Listed below are the calculated volume per atom and density of 10 crystals that contain boron. The calculations were done with PBE in VASP. Unlike the other columns, the mean atomic mass does not come from the calculations but simply from the formula.

| crystal | volume per atom (Å³) | mean atomic mass (u) | density (g/cm³) |
|---|---|---|---|
| BO (P6/mmm) | 7.2 | 13.40 | 3.11 |
| B2F (antifluorite) | 12.4 | 13.54 | 1.81 |
| MgB3 (P6/mmm) | 13.8 | 14.18 | 1.71 |
| MgB2 (P4_2/nmc) | 12.1 | 15.31 | 2.10 |
| ScB4 (P6/mmm) | 13.5 | 17.64 | 2.17 |
| Sc3BN2 (P6mm) | 13.0 | 28.95 | 3.69 |
| Ti4B (I-43m) | 15.8 | 40.46 | 4.25 |
| BAs2 (Pmmm) | 15.8 | 53.55 | 5.63 |
| Pr2B (F-43m) | 42.1 | 97.54 | 3.85 |
| Cs3B (Im-3m) | 60.3 | 102.39 | 2.82 |

- Looking down the table, one sees that the mean atomic mass mostly follows the volume per atom: crystals with a larger volume per atom usually have a higher mean atomic mass.
- A comparison of MgB3 with Sc3BN2 runs against this tendency: MgB3 has a larger volume per atom (13.8 Å³ against 13.0 Å³), and yet its mean atomic mass, 14.18 u, is lower than the 28.95 u of Sc3BN2.
- The largest volume per atom in the table belongs to Cs3B, with 60.3 Å³, and the smallest volume per atom to BO, with 7.2 Å³.